# Crystals of space group R3m that contain iridium compared by mean nearest-neighbour distance and density

This table gives the mean nearest-neighbour distance and density of 6 crystals of space group R3m that contain iridium. The figures were calculated, using PET-OMat-S within UPET. The mean atomic mass in the table is not a calculated result. It follows directly from the chemical formula.

```
crystal     mean nearest-neighbour distance (Å)  density (g/cm³)  mean atomic mass (u)
V2CoIrSi8                                 2.390              5.5                    48
MgIrP2                                    2.322              5.5                    70
MgIrAs2                                   2.425              6.4                    92
Ni3Ag4Ir                                  2.642             11.3                   100
Al2Cd4AgIr                                2.747              8.1                   100
LaCe2Ir9                                  2.764             16.2                   179
```

There is a tendency, rather than a strict rule, for a higher density to accompany a higher mean atomic mass.